### Results for bismuth-doped crystals that contain oxygen, change in volume per atom and distance to the site's neighbours

For 17 bismuth-doped crystals that contain oxygen I computed the change in volume per atom and distance to the site's neighbours with PBEsol in the unnamed plane-wave code, and the results are collected in the table below.

| crystal | crystal structure | defect | change in volume (%) | mean distance to neighbours (Å) |
|---|---|---|---|---|
| WO3 | P2_1/c | Bi-doped, cell of 32 atoms | 1.07 | 2.07 |
| Sc2Ge2O7 | C2/m | Bi-doped, cell of 33 atoms | 2.08 | 2.09 |
| Ta2O5 | C2/c | Bi-doped, cell of 28 atoms | 1.57 | 2.09 |
| MgSiO3 | C2/c | Bi-doped, cell of 40 atoms | 4.76 | 2.10 |
| Y2Si2O7 | P2_1/m | Bi-doped, cell of 44 atoms | 1.73 | 2.10 |
| PbO2 | Pa-3 | Bi-doped, cell of 48 atoms | 0.29 | 2.15 |
| SnSiO4 | Cmmm | Bi-doped, cell of 48 atoms | 1.86 | 2.16 |
| Ba2SnO4 | I4/mmm | Bi-doped, cell of 35 atoms | 2.45 | 2.19 |
| CdSnO3 | R-3 | Bi-doped, cell of 40 atoms | 1.55 | 2.21 |
| Ba3ZrHf2O9 | P4/mmm | Bi-doped, cell of 30 atoms | 2.02 | 2.22 |
| Ag2O3 | Fdd2 | Bi-doped, cell of 30 atoms | 1.70 | 2.23 |
| RuO2 | Pa-3 | Bi-doped, cell of 24 atoms | 6.17 | 2.24 |
| Ge2SnO6 | C2/c | Bi-doped, cell of 36 atoms | 1.63 | 2.25 |
| ZrTiPb2O6 | P4mm | Bi-doped, cell of 40 atoms | -0.40 | 2.28 |
| CdO | rock salt | Bi-doped, cell of 32 atoms | 2.52 | 2.38 |
| Sr3SnO | Pm-3m | Bi-doped, cell of 35 atoms | 0.07 | 3.64 |
| La3SnO3 | C2/m | Bi-doped, cell of 28 atoms | 0.08 | 3.82 |

The distance to the site's neighbours does not follow the change in volume per atom in any clear way in this set. The change in volume per atom spans from -0.40 % for Bi-doped ZrTiPb2O6 up to 6.17 % for Bi-doped RuO2.